Table of calculated Fermi velocity and density of states at the Fermi level: crystals of two elements

We calculate the Fermi velocity and density of states at the Fermi level of 8 crystals of two elements with optB88-vdW, using VASP, and collect the values in the table below. Before these calculations, we relax all crystal structures with PBE.

| crystal | structure | mean Fermi velocity (×10⁵ m/s) | DOS at the Fermi level (states/eV per atom) |
|---|---|---|---|
| CuSn | NiAs type | 11.5 | 0.3 |
| RhSn | NiAs type | 8.0 | 0.4 |
| PtSn | NiAs type | 9.3 | 0.4 |
| MoN | WC type | 6.2 | 0.6 |
| CoSn | NiAs type | 4.5 | 0.8 |
| FeCo | CsCl type | 3.1 | 0.9 |
| HfN | WC type | 3.1 | 0.9 |
| ZrN | WC type | 2.8 | 0.9 |

For the 4 crystals that contain tin, the mean density of states at the Fermi level comes to 0.5 states/eV per atom. The remaining crystals average 0.8 states/eV per atom. Crystals with a higher density of states at the Fermi level mostly have a lower Fermi velocity.